## Electron affinity and ionisation energy of films that contain aluminium

Listed below are 12 films that contain aluminium together with their electron affinity and ionisation energy. All values were calculated with LAK using VASP 6.6.1. The crystal structures had been relaxed with PBEsol before these calculations.

| crystal | crystal structure | film | electron affinity (eV) | ionisation energy (eV) |
|---|---|---|---|---|
| Al2O3(0001) | R-3c | 13.0 Å | 1.44 | 7.1 |
| AlP(10-10) | wurtzite | 10.0 Å | 3.67 | 6.1 |
| Al3In2As2P3(11-20) | R3m | 8.1 Å | 3.95 | 5.8 |
| Al6SbAs2P3(100) | C2 | 12.0 Å | 4.19 | 5.6 |
| Al3Sb2P(100) | Imm2 | 10.5 Å | 4.24 | 5.3 |
| Al2SbP(11-20) | P3m1 | 8.2 Å | 3.63 | 5.3 |
| Al5Sb3As2(100) | I-4m2 | 4.2 Å | 3.57 | 5.2 |
| AlBN2(11-20) | P3m1 | 7.1 Å | 2.33 | 5.2 |
| Al3Sb2As(11-20) | P3m1 | 10.6 Å | 4.17 | 5.1 |
| AlSb(110) | zinc blende | 6.5 Å | 4.96 | 5.0 |
| AlGaCu2O4(001) | Pnnm | 7.3 Å | 3.48 | 4.7 |
| AlGa2N3(010) | Immm | 8.3 Å | 2.97 | 4.7 |

Between ionisation energy and electron affinity, no clear connection can be made out for these crystals.